The table holds calculated maximum shift of a host atom, outward shift of the neighbours and defect formation energy. It covers 18 silver vacancies. The calculations used PBEsol in the unnamed code.

```
crystal,crystal structure,defect,max. shift of a host atom (Å),mean outward shift of neighbours (Å),defect formation energy (eV)
Ag,fcc,"Ag vacancy, cell of 26 atoms",0.033,-0.033,1.08
Ag2Au7,P-31m,"Ag vacancy, cell of 26 atoms",0.060,-0.042,0.73
Ag2Au,Cm,"Ag vacancy (site 2 of 8), cell of 35 atoms",0.063,-0.034,0.85
AgPt3,Cmmm,"Ag vacancy, +0.5% biaxial strain in the (110) plane, cell of 31 atoms",0.073,-0.071,1.22
ZrAg,P4/nmm,"Ag vacancy, cell of 31 atoms",0.074,-0.028,1.14
Fe3Ag,Cu3Au type,"Ag vacancy, cell of 31 atoms",0.086,-0.086,3.06
In2Ag9Sn,Cmmm,"Ag vacancy (site 2 of 4), cell of 23 atoms",0.127,-0.035,0.63
CuAgBr2,P-4m2,"Ag vacancy, cell of 31 atoms",0.155,-0.142,-0.37
Ca2In8Ag,P4/mmm,"Ag vacancy, cell of 43 atoms",0.161,-0.161,0.42
InAgS2,Fdd2,"Ag vacancy, −1% biaxial strain in the (110) plane, cell of 31 atoms",0.192,-0.161,1.00
Cu3AgO2,R-3m,"Ag vacancy, cell of 23 atoms",0.226,-0.226,0.44
Ni2CuAg3Sn2,Amm2,"Ag vacancy (next to 4 Ag, 4 Ni and 4 Sn), cell of 31 atoms",0.236,-0.057,0.34
CuAgHgGeTe4,I-4,"Ag vacancy, cell of 31 atoms",0.248,-0.227,0.40
AgInTe2,P-4m2,"Ag vacancy, cell of 31 atoms",0.252,-0.241,0.48
Ga2Ag2Te3S,C2,"Ag vacancy, cell of 31 atoms",0.285,-0.200,0.58
CdAg2GeTe4,I-4,"Ag vacancy (site 1 of 2), cell of 31 atoms",0.321,-0.294,0.45
SrNiAgAs2,I-4m2,"Ag vacancy, +2% biaxial strain in the (001) plane, cell of 24 atoms",0.337,-0.337,-0.52
Ag2CO3,P2_1/m,"Ag vacancy, cell of 35 atoms",0.480,0.019,-0.03
```

The largest maximum shift of a host atom belongs to the Ag vacancy in Ag2CO3, at 0.480 Å. The smallest maximum shift of a host atom belongs to the Ag vacancy in Ag, at 0.033 Å. In most cases a larger maximum shift of a host atom goes with a lower defect formation energy. This is a tendency, not a law. An exception: the Ag vacancy in Ga2Ag2Te3S has a larger maximum shift of a host atom than the Ag vacancy in CuAgBr2 (0.285 Å against 0.155 Å). Its defect formation energy is higher all the same (0.58 eV against -0.37 eV).